# A table of distance to the site's neighbours, maximum gap near the Fermi level and change in volume per atom for point defects in crystals that contain aluminium

What follows is a table of 17 point defects in crystals that contain aluminium with their distance to the site's neighbours, maximum gap near the Fermi level and change in volume per atom, each value calculated with r2SCAN in VASP 6.6.1.

```
crystal	crystal structure	defect	mean distance to neighbours (Å)	max. gap near the Fermi level (eV)	change in volume (%)
GaAlP2	P-4m2	Si-doped, cell of 32 atoms	2.2834	1.793	-0.934
Al2Ga3As4P	R3m	6.25% S	2.4630	0.992	-0.189
AlIn2N3	Cm	25% Si	1.8236	0.777	-0.174
AlAs	zinc blende	Zn-doped, cell of 32 atoms	2.4533	1.752	-0.124
Sc2AlIn3N6	P3m1	Zr-doped, cell of 36 atoms	2.2417	1.236	0.411
AlP	zinc blende	3.7% Br	2.7220	1.905	0.597
AlInAsP	Pmn2_1	12.5% Sn	2.6430	1.412	0.855
AlGa2InP4	P-42m	Ge-doped, cell of 32 atoms	2.4405	1.207	1.006
Al3As2P	I-4m2	Sn-doped, cell of 30 atoms	2.5993	1.744	1.071
InAlN2	P3m1	12.5% C	2.0774	0.451	1.171
Li3AlH6	R-3	Ge-doped, cell of 40 atoms	1.7811	2.146	2.614
Al5GaN6	R3	16.7% C	1.9831	2.508	3.092
Al2GaInN4	I-4	Hg-doped, cell of 32 atoms	2.2214	1.116	3.248
LaAlO3	Imma	25% Zn	2.0161	4.237	3.479
GaAlN2	R-3m	25% C	2.1376	0.247	3.841
Al2O3	R3m	Pb-doped, cell of 35 atoms	2.2873	2.488	4.349
AlN	zinc blende	Si-doped, cell of 32 atoms	2.2534	1.526	5.626
```

LaAlO3 with 25% Zn comes out with the largest maximum gap near the Fermi level in the table (4.237 eV), and GaAlN2 with 25% C with the smallest maximum gap near the Fermi level (0.247 eV). In this set of crystals, knowing the maximum gap near the Fermi level tells you little about the change in volume per atom. The mean maximum gap near the Fermi level is 1.033 eV for the 6 crystals that contain indium and 1.940 eV for all the others.